Calculated densities of states near the Fermi level of crystals that contain ruthenium

For 7 crystals that contain ruthenium, the densities of states near the Fermi level were calculated with PBE, using VASP, and the results are collected in the table. All calculations start from structures that were relaxed earlier with PBEsol. The mean atomic mass is given for reference and is obtained from the formula alone.

```
crystal    structure  mean atomic mass (u)  DOS within 0.2 eV of the Fermi level (states/eV per atom)
AuRuGe2       Pmn2_1                   111                                                      0.325
TiRuGe        P4/nmm                    74                                                      0.447
Sr2RuSnO6       I4/m                    49                                                      0.494
Ti2NbRu3      P4/mmm                    82                                                      0.543
SrRuO3          Cmcm                    47                                                      0.559
RuBiO3           R3m                    72                                                      0.561
NbRuO4          Cmmm                    43                                                      0.688
```

Of all crystals in the table, NbRuO4 has the highest density of states near the Fermi level, at 0.688 states/eV per atom, and AuRuGe2 the lowest, at 0.325 states/eV per atom. Crystals with a higher density of states near the Fermi level tend to have a lower mean atomic mass. The tendency does not hold for Ti2NbRu3 compared with TiRuGe. With 0.543 states/eV per atom its density of states near the Fermi level is higher than the 0.447 states/eV per atom of TiRuGe, while its mean atomic mass of 82 u is higher than 74 u.